I ran PBEsol calculations in VASP 6.6.1 for 10 crystals of space group F-43m that contain oxygen, and the table gives their static permittivity, refractive index and effective electron mass.

```
crystal	static relative permittivity	long-wavelength refractive index	electron mass (mₑ)
BeWO4	4.0	1.6	2.9
HfGeO4	4.0	1.5	0.7
ZnTeO4	6.4	1.7	0.3
GeCO4	6.6	1.6	0.6
MgAl4CdO8	8.8	1.8	0.3
Mg4SiSnO8	9.5	1.8	0.3
MgIn4CdO8	10.1	2.1	0.2
MgGa4CdO8	10.8	2.0	0.2
Mg4SiPbO8	11.3	2.0	0.2
KBaHfNbO6	68.7	2.3	0.5
```

For the crystals that contain magnesium, 5 in all, the mean effective electron mass comes to 0.2 mₑ, against 1.0 mₑ for the remaining ones. Where the effective electron mass is larger, the refractive index is mostly lower. Against this trend, KBaHfNbO6 has a refractive index of 2.3, which is higher than the 2.0 of MgGa4CdO8, although its effective electron mass of 0.5 mₑ is larger than the 0.2 mₑ of MgGa4CdO8.